For 9 crystals of space group Cm, the band gaps were computed with LDA using Quantum ESPRESSO, and the results are collected in the following table. All structures were relaxed beforehand with r2SCAN, and these geometries were kept for the present calculations. Mean atomic masses were derived from the formulas and are not outputs of the calculations.

```
crystal	mean atomic mass (u)	band gap (eV)
Hg2SeS	128	0.00
CaMgMo2N6	34	0.32
Ge3Sb2Te3Se3	98	0.38
Cd2SeS	84	0.51
ZnCd4SeS4	72	0.67
W3MoO12	52	1.14
Al6AsP5	33	1.36
Zn2SeS	60	1.40
ZrSi4Ge2SnO16	30	2.60
```

Of the crystals listed, ZrSi4Ge2SnO16 has the largest band gap, 2.60 eV, and Hg2SeS has the smallest band gap, 0.00 eV. An inverse relation between mean atomic mass and band gap is observed: a higher mean atomic mass mostly goes with a smaller band gap. Compare ZnCd4SeS4 and CaMgMo2N6: the mean atomic mass is higher for ZnCd4SeS4 (72 u against 34 u), whereas the band gap of ZnCd4SeS4 is larger (0.67 eV against 0.32 eV). This does not follow the tendency. A mean band gap of 0.59 eV is obtained for the 5 crystals that contain selenium, compared with 1.35 eV for the others. In Zn2SeS 1.40 eV, Cd2SeS 0.51 eV, Hg2SeS 0.00 eV, where one element is exchanged for successive members of the same group, the band gap drops from each compound to the next. Band gaps calculated with LDA are usually smaller than measured ones.